Here are calculated values for 8 crystals that contain chlorine, covering band gaps, obtained with PBEsol using the unnamed plane-wave code. The mean atomic mass does not depend on the calculations at all, as it is fixed by the formula.

| crystal | band gap (eV) | mean atomic mass (u) |
|---|---|---|
| LiCl (zinc blende) | 5.9 | 21.20 |
| NaCl (I4/mmm) | 4.9 | 29.22 |
| ScCl3 (R-3) | 3.9 | 37.83 |
| SrCl2 (P3m1) | 5.2 | 52.84 |
| BaClF (P4/nmm) | 5.2 | 63.93 |
| OsCl4 (Cmmm) | 0.2 | 66.41 |
| BiCl3 (Pnma) | 3.1 | 78.83 |
| CsICl2 (R-3m) | 2.2 | 82.68 |

LiCl has the largest band gap in the table at 5.9 eV, while OsCl4 has the smallest at 0.2 eV. As a rough rule in this table, the mean atomic mass is lower for crystals whose band gap is larger, although not every pair follows it. This does not hold for BaClF and ScCl3: the band gap of BaClF is larger (5.2 eV compared with 3.9 eV), but its mean atomic mass is higher, 63.93 u against 37.83 u. As is usual for PBEsol, the calculated band gaps are likely smaller than the measured ones.